**Calculated work function and density of states near the Fermi level of films that contain copper**

Given below are work function and density of states near the Fermi level of 9 films that contain copper, as calculated with r2SCAN using the unnamed code. A separate PBEsol relaxation preceded these calculations.

```
crystal          crystal structure                     film  work function (eV)  DOS within 0.2 eV of the Fermi level (states/eV per atom)
Al2CoCu(110)                P4/mmm                    6.1 Å               4.811                                                       0.65
Al3Cu2(010)                   C2/m                   13.1 Å               4.165                                                       0.31
NiCu2(010)                       –  11 Å, Cu at the surface               4.780                                                       0.70
ZnAlCo4Cu2(001)                  –   8 Å, Zn at the surface               4.729                                                       0.64
Cu2AgSn(100)                Pmn2_1                    8.9 Å               4.550                                                       0.28
CuAuSb(010)                   Pmm2                   10.5 Å               4.618                                                       0.35
Al3Cu4(11-20)                 R-3m                    5.4 Å               4.283                                                       0.39
CoCu(11-20)                WC type                    4.9 Å               4.439                                                       0.53
CuSn4(110)                    Ccce                    5.6 Å               4.411                                                       0.37
```

Of all entries, NiCu2(010) has the highest density of states near the Fermi level (0.70 states/eV per atom) and Cu2AgSn(100) the lowest (0.28 states/eV per atom). Where the work function is larger, the density of states near the Fermi level is usually higher as well. Against this trend, the density of states near the Fermi level of Cu2AgSn(100) (0.28 states/eV per atom) is lower than that of Al3Cu4(11-20) (0.39 states/eV per atom), even though the work function of Cu2AgSn(100) (4.550 eV) is larger than that of Al3Cu4(11-20) (4.283 eV). Averaged over the 3 crystals that contain cobalt, the density of states near the Fermi level is 0.61 states/eV per atom. Over the remaining crystals it is 0.40 states/eV per atom.